The following table gives ionisation energy, electron affinity and surface energy for 14 films with (11-20) faces. The values were obtained with PBE, as implemented in CP2K.

```json
[
  {"crystal": "CdPbTe2(11-20)", "crystal structure": "R-3m", "film": "9.0 Å", "ionisation energy (eV)": 4.76, "electron affinity (eV)": 4.041, "surface energy (J/m²)": 0.158},
  {"crystal": "ZnHgS2(11-20)", "crystal structure": "P3m1", "film": "5.9 Å", "ionisation energy (eV)": 5.92, "electron affinity (eV)": 4.092, "surface energy (J/m²)": 0.218},
  {"crystal": "NaAgBrCl(11-20)", "crystal structure": "R3m", "film": "8.3 Å", "ionisation energy (eV)": 5.72, "electron affinity (eV)": 3.295, "surface energy (J/m²)": 0.246},
  {"crystal": "Ge2SnTeSe2(11-20)", "crystal structure": "P3m1", "film": "6.2 Å", "ionisation energy (eV)": 4.83, "electron affinity (eV)": 4.183, "surface energy (J/m²)": 0.306},
  {"crystal": "Zn2Cd2HgS5(11-20)", "crystal structure": "R3m", "film": "6.1 Å", "ionisation energy (eV)": 5.81, "electron affinity (eV)": 4.111, "surface energy (J/m²)": 0.323},
  {"crystal": "GaInSbAs(11-20)", "crystal structure": "R3m", "film": "8.8 Å", "ionisation energy (eV)": 4.74, "electron affinity (eV)": 3.944, "surface energy (J/m²)": 0.415},
  {"crystal": "SiGeC(11-20)", "crystal structure": "P3m1", "film": "10.0 Å", "ionisation energy (eV)": 4.45, "electron affinity (eV)": 4.263, "surface energy (J/m²)": 0.587},
  {"crystal": "Ga2AsP(11-20)", "crystal structure": "R3m", "film": "6.0 Å", "ionisation energy (eV)": 5.23, "electron affinity (eV)": 4.772, "surface energy (J/m²)": 0.676},
  {"crystal": "RhAgO2(11-20)", "crystal structure": "R-3m", "film": "9.3 Å", "ionisation energy (eV)": 4.50, "electron affinity (eV)": 4.450, "surface energy (J/m²)": 1.221},
  {"crystal": "AlBPN(11-20)", "crystal structure": "P3m1", "film": "11.1 Å", "ionisation energy (eV)": 5.06, "electron affinity (eV)": 3.496, "surface energy (J/m²)": 1.262},
  {"crystal": "WMoN2(11-20)", "crystal structure": "P3m1", "film": "5.9 Å", "ionisation energy (eV)": 4.18, "electron affinity (eV)": 4.105, "surface energy (J/m²)": 1.262},
  {"crystal": "YInN2(11-20)", "crystal structure": "R-3m", "film": "3.4 Å", "ionisation energy (eV)": 3.87, "electron affinity (eV)": 3.455, "surface energy (J/m²)": 1.407},
  {"crystal": "LaY4N5(11-20)", "crystal structure": "R-3m", "film": "7.0 Å", "ionisation energy (eV)": 2.70, "electron affinity (eV)": 1.743, "surface energy (J/m²)": 1.708},
  {"crystal": "TiSiC2(11-20)", "crystal structure": "P3m1", "film": "9.7 Å", "ionisation energy (eV)": 4.18, "electron affinity (eV)": 3.225, "surface energy (J/m²)": 1.829}
]
```

- TiSiC2(11-20) shows the highest surface energy in the table, 1.829 J/m², while CdPbTe2(11-20) shows the lowest, 0.158 J/m².
- In general, the surface energy is lower where the ionisation energy is higher.
- Zn2Cd2HgS5(11-20) and CdPbTe2(11-20) run against this tendency. The ionisation energy is 5.81 eV for Zn2Cd2HgS5(11-20) and 4.76 eV for CdPbTe2(11-20), but the surface energy of Zn2Cd2HgS5(11-20), 0.323 J/m², is higher than that of CdPbTe2(11-20), 0.158 J/m².
- SiGeC(11-20) and AlBPN(11-20) form another exception. Although AlBPN(11-20) has the higher ionisation energy of the two, at 5.06 eV compared with 4.45 eV, its surface energy of 1.262 J/m² is higher than the 0.587 J/m² of SiGeC(11-20).
- Crystals that contain nitrogen, 4 in this table, reach a mean surface energy of 1.410 J/m². The remaining crystals have a mean of 0.598 J/m².